## The defect formation energy, outward shift of the neighbours and maximum shift of a host atom of point defects in crystals that contain lutetium

Calculations with MACE-MPA-0 in MACE give the defect formation energy, outward shift of the neighbours and maximum shift of a host atom of the 6 point defects in crystals that contain lutetium collected in the table.

| crystal | crystal structure | defect | defect formation energy (eV) | mean outward shift of neighbours (Å) | max. shift of a host atom (Å) |
|---|---|---|---|---|---|
| LuPd3 | Cu3Au type | Pd-on-Lu antisite, cell of 32 atoms | 0.2 | -0.036 | 0.036 |
| LuTiSi | P4/nmm | Si-on-Ti antisite, cell of 24 atoms | 0.1 | -0.025 | 0.157 |
| Lu2CdSe4 | spinel | Lu vacancy, cell of 27 atoms | 6.9 | 0.009 | 0.098 |
| LuGa3 | Cu3Au type | Lu-on-Ga antisite, cell of 32 atoms | 2.8 | 0.051 | 0.131 |
| LuInAu2 | Heusler | Lu-on-Au antisite, cell of 32 atoms | 1.1 | 0.159 | 0.218 |
| LuGaIn2O6 | R3 | Ga vacancy, cell of 39 atoms | 8.6 | 0.205 | 0.230 |

- As a rule, though not always, the crystals whose outward shift of the neighbours is larger are also those whose defect formation energy is higher.
- The tendency has exceptions. One is the Lu-on-Au antisite in LuInAu2, which has a larger outward shift of the neighbours than the Lu vacancy in Lu2CdSe4 (0.159 Å against 0.009 Å) but a defect formation energy of 1.1 eV, lower than the 6.9 eV of the Lu vacancy in Lu2CdSe4.
- The defect formation energy ranges from 0.1 eV for the Si-on-Ti antisite in LuTiSi to 8.6 eV for the Ga vacancy in LuGaIn2O6.

Each defect is taken to be neutral, and its energy is calculated for atoms exchanged with the pure elements.